**Young's modulus and lattice parameter a across a set of crystals of space group P3m1 that contain sulfur**

Using VASP 6.6.1 with r2SCAN, the Young's modulus and lattice parameter a were calculated for 16 crystals of space group P3m1 that contain sulfur. The table below shows what came out.

| crystal | Young's modulus (GPa) | a (Å) |
|---|---|---|
| Be3HgSeS3 | 106 | 3.6111 |
| Ge3TeSeS | 55 | 3.9649 |
| MgSnPbS3 | 84 | 3.9914 |
| Mg3HgSeS3 | 50 | 4.0945 |
| Mg2SeS | 52 | 4.1165 |
| Mg2HgSeS2 | 48 | 4.1221 |
| Mg4TeS3 | 50 | 4.1376 |
| Cd2HgS3 | 45 | 4.1776 |
| Cd4SeS3 | 45 | 4.2101 |
| Cd2HgSeS2 | 43 | 4.2310 |
| Cd2SeS | 43 | 4.2529 |
| Sn3TeSeS | 46 | 4.2753 |
| Cd2HgTeS2 | 40 | 4.3209 |
| Cd2TeS | 41 | 4.3980 |
| Hg4TeSe2S | 36 | 4.4002 |
| HgPb2TeS2 | 21 | 4.9095 |

Of all the crystals in the table, Be3HgSeS3 has the highest Young's modulus, at 106 GPa, and HgPb2TeS2 has the lowest Young's modulus, at 21 GPa. There is a tendency in the table: where the lattice parameter a is larger, the Young's modulus is usually lower. It is a tendency, not a strict law, so some crystals may not follow it. We can see an exception when we compare Sn3TeSeS with Cd2HgSeS2. Sn3TeSeS has the larger lattice parameter a (4.2753 Å against 4.2310 Å), and yet its Young's modulus of 46 GPa is higher than the 43 GPa of Cd2HgSeS2.